Below are maximum zone-centre phonon frequency without LO shift, minimum optical phonon frequency, mean nearest-neighbour distance and effective hole mass of 8 crystals of three elements, all computed with r2SCAN+D3(BJ) using the unnamed plane-wave code.

```json
[
  {"crystal": "La2ReO5", "structure": "P4/n", "max. phonon at Γ, no LO shift (cm⁻¹)": 763.99, "min. optical phonon at Γ (cm⁻¹)": 69.26, "mean nearest-neighbour distance (Å)": 2.09, "hole mass (mₑ)": 2.121},
  {"crystal": "Bi2TeS2", "structure": "R-3m", "max. phonon at Γ, no LO shift (cm⁻¹)": 243.83, "min. optical phonon at Γ (cm⁻¹)": 44.29, "mean nearest-neighbour distance (Å)": 2.84, "hole mass (mₑ)": 0.942},
  {"crystal": "BiBrO", "structure": "Pnma", "max. phonon at Γ, no LO shift (cm⁻¹)": 496.14, "min. optical phonon at Γ (cm⁻¹)": 36.25, "mean nearest-neighbour distance (Å)": 2.46, "hole mass (mₑ)": 1.052},
  {"crystal": "BiTeS2", "structure": "C2", "max. phonon at Γ, no LO shift (cm⁻¹)": 314.20, "min. optical phonon at Γ (cm⁻¹)": 31.70, "mean nearest-neighbour distance (Å)": 2.58, "hole mass (mₑ)": 0.584},
  {"crystal": "LiAsI4", "structure": "C2/m", "max. phonon at Γ, no LO shift (cm⁻¹)": 252.36, "min. optical phonon at Γ (cm⁻¹)": -37.96, "mean nearest-neighbour distance (Å)": 2.88, "hole mass (mₑ)": 0.889},
  {"crystal": "Zn2Al2Se5", "structure": "P-3m1", "max. phonon at Γ, no LO shift (cm⁻¹)": 477.86, "min. optical phonon at Γ (cm⁻¹)": -61.59, "mean nearest-neighbour distance (Å)": 2.43, "hole mass (mₑ)": 0.587},
  {"crystal": "Zr3HfS8", "structure": "P-4m2", "max. phonon at Γ, no LO shift (cm⁻¹)": 388.25, "min. optical phonon at Γ (cm⁻¹)": -74.05, "mean nearest-neighbour distance (Å)": 2.53, "hole mass (mₑ)": 0.419},
  {"crystal": "ScTaO4", "structure": "P-4m2", "max. phonon at Γ, no LO shift (cm⁻¹)": 696.11, "min. optical phonon at Γ (cm⁻¹)": -135.33, "mean nearest-neighbour distance (Å)": 2.01, "hole mass (mₑ)": 1.240}
]
```

Where the mean nearest-neighbour distance is larger, the maximum zone-centre phonon frequency without LO shift is usually lower. This does not hold for La2ReO5 and ScTaO4. Although La2ReO5 has the larger mean nearest-neighbour distance (2.09 Å against 2.01 Å), its maximum zone-centre phonon frequency without LO shift of 763.99 cm⁻¹ is higher than the 696.11 cm⁻¹ of ScTaO4. Values of mean nearest-neighbour distance run from 2.01 Å (ScTaO4) up to 2.88 Å (LiAsI4). A negative entry in this table stands for an imaginary phonon frequency and shows that the structure is unstable as given.